### Data set of crystals that contain magnesium with band gaps

Listed below are the band gaps of 6 crystals that contain magnesium, as calculated with PW91 in FLEUR MaX-R8.1. These calculations start from structures that had already been relaxed with PBE. Mean atomic masses are derived from the formulas and do not come from the calculations.

```
crystal           structure  mean atomic mass (u)  band gap (eV)
Mg7ZnO8                P2/m                    23           3.67
Mg2TiGeO6                R3                    27           3.14
MgSb2O6            P4_2/mnm                    40           1.07
MgTlH3     cubic perovskite                    46           0.96
La4Mg3Zn              Im-3m                    87           0.00
MgZn                   Pmma                    45           0.00
```

Across the table, a smaller band gap is mostly found in crystals whose mean atomic mass is higher. Against this tendency, MgTlH3 has a higher mean atomic mass than MgZn (46 u against 45 u) but a larger band gap (0.96 eV against 0.00 eV).